The following 10 crystals of space group Pm-3m that contain tellurium are shown with shear modulus, band gap and bulk modulus. The calculations used PBEsol and were run in VASP.

```
crystal	shear modulus (GPa)	band gap (eV)	bulk modulus (GPa)
Sr3PbTe4	21	1.31	37.21
Sr4Te3O	25	1.30	39.14
Ca3PbTe4	24	1.21	41.11
Ba3PbTe4	17	1.13	34.05
BaPb3Te4	21	0.89	40.76
Mg4Te3S	36	0.46	54.74
GeSn3Te4	34	0.00	48.93
SnPb3Te4	28	0.00	45.88
Cd3PbTe4	24	0.00	52.57
Pb4Te3Se	27	0.00	47.11
```

Along Ca3PbTe4 1.21 eV, Sr3PbTe4 1.31 eV, Ba3PbTe4 1.13 eV, one element is replaced by the next one down its group. The band gap does not move the same way each time. The band gap and the bulk modulus tend to run opposite. A larger band gap usually comes with a lower bulk modulus. Not every pair fits. For Mg4Te3S the band gap is 0.46 eV, for SnPb3Te4 it is 0.00 eV, so Mg4Te3S has the larger band gap. Its bulk modulus, 54.74 GPa, is still higher than that of SnPb3Te4, 45.88 GPa. Calculated with PBEsol, band gaps usually come out smaller than in measurement.